Calculated values of mean nearest-neighbour distance and surface energy across films that contain selenium

The table that follows reports the mean nearest-neighbour distance and surface energy of 10 films that contain selenium, each calculated with PET-MAD-S 1.6 in UPET.

| crystal | crystal structure | film | mean nearest-neighbour distance (Å) | surface energy (J/m²) |
|---|---|---|---|---|
| CdCu2GeSe4(100) | I-42m | 14.3 Å | 2.381 | 0.707 |
| CuSe(110) | zinc blende | 3.8 Å | 2.274 | 0.458 |
| Mg4TeSeS2(11-20) | P3m1 | 10.5 Å | 2.469 | 0.432 |
| InAgSe2(100) | P4/nmm | 7.9 Å | 2.573 | 0.381 |
| ZnCdSe2(11-20) | P3m1 | 8.2 Å | 2.459 | 0.304 |
| Pb6Te2SeS3(100) | C2/m | 13.2 Å | 2.881 | 0.273 |
| PdSe2(001) | Pa-3 | 9.4 Å | 2.456 | 0.260 |
| SnPb2TeSe2(010) | Imm2 | 9.3 Å | 2.957 | 0.252 |
| Pb4Te2SeS(010) | C2/m | 4.4 Å | 2.838 | 0.206 |
| Ag2SnTe2Se(010) | Cmc2_1 | 20.1 Å | 2.678 | 0.150 |

Of all the entries, SnPb2TeSe2(010) reaches the largest mean nearest-neighbour distance, 2.957 Å, whereas CuSe(110) shows the smallest, 2.274 Å. There is a broad tendency for the mean nearest-neighbour distance to be smaller in crystals whose surface energy is higher. The trend does not hold for InAgSe2(100) and PdSe2(001). Although the surface energy of InAgSe2(100), 0.381 J/m², is higher than that of PdSe2(001), 0.260 J/m², its mean nearest-neighbour distance is larger, at 2.573 Å against 2.456 Å.